Minimum direct gap and electron affinity in a set of films that contain indium

The values in the following table are minimum direct gap and electron affinity for 14 films that contain indium, all computed with r2SCAN in the unnamed code. All structures had first been relaxed using PBEsol.

```
crystal            crystal structure    film  minimum direct gap (eV)  electron affinity (eV)
InCuSe2(11-20)                   R3m   6.1 Å                    0.512                   4.524
Ga3InSb2AsP(010)                  Cm   6.3 Å                    0.662                   4.685
GaIn2Sb3(11-20)                 P3m1   6.8 Å                    0.747                   4.482
In2SbAs(11-20)                   R3m   6.7 Å                    0.805                   4.466
In5Sb2P3(100)                  I-4m2   6.5 Å                    0.854                   4.553
In5Bi2P3(100)                  I-4m2   4.4 Å                    0.911                   3.573
GaIn3N4(11-20)                   R3m   6.9 Å                    0.995                   4.565
In2CuAgS4(100)                   I-4   8.4 Å                    1.041                   4.175
GaInSb2(11-20)                  P3m1   6.7 Å                    1.133                   4.422
YScInN3(11-20)                  P3m1   6.6 Å                    1.192                   2.690
AlGa4InAs2P4(010)                 Cm  11.9 Å                    1.678                   4.354
In5As3N2(11-20)                  R3m   4.0 Å                    1.713                   3.759
ScZnInO4(11-20)                  R3m   6.8 Å                    2.356                   3.317
ScInO3(11-20)                    R3c  10.8 Å                    2.607                   4.246
```

ScInO3(11-20) has the largest minimum direct gap here, at 2.607 eV, and InCuSe2(11-20) the smallest, at 0.512 eV. Broadly, a larger minimum direct gap comes with a smaller electron affinity in this table, although the pattern is not strict. AlGa4InAs2P4(010) and In5Bi2P3(100) go against this tendency. AlGa4InAs2P4(010) has the larger minimum direct gap (1.678 eV against 0.911 eV), yet its electron affinity is larger (4.354 eV against 3.573 eV). ScInO3(11-20) and YScInN3(11-20) form another exception: ScInO3(11-20) has the larger minimum direct gap (2.607 eV against 1.192 eV), yet its electron affinity, 4.246 eV, is larger than the 2.690 eV of YScInN3(11-20). Averaged over the 3 crystals that contain scandium, the minimum direct gap is 2.052 eV. For the rest it is 1.005 eV.